# Calculated elastic constant C44 and transverse speed of sound for crystals with the rock-salt structure

The elastic constant C44 and transverse speed of sound given here for 8 crystals with the rock-salt structure were obtained by calculation, using LDA as implemented in CP2K. Please keep in mind that the mean atomic mass follows from the formula alone and did not come out of the calculations.

| crystal | C44 (GPa) | mean atomic mass (u) | transverse speed of sound (km/s) |
|---|---|---|---|
| YBi | 23.1 | 148.94 | 2.1 |
| LaAs | 31.4 | 106.92 | 2.7 |
| CdO | 48.0 | 64.20 | 2.5 |
| LaBi | 18.3 | 173.94 | 1.9 |
| LaP | 34.5 | 84.94 | 3.0 |
| YS | 25.3 | 60.48 | 3.2 |
| LaN | 74.5 | 76.46 | 3.3 |
| LaSb | 19.9 | 130.34 | 2.3 |

Looking at the transverse speed of sound and the elastic constant C44 side by side, the two tend to rise together. Compare YS with CdO. Although YS has the higher transverse speed of sound (3.2 km/s, against 2.5 km/s for CdO), its elastic constant C44 of 25.3 GPa is lower than the 48.0 GPa of CdO.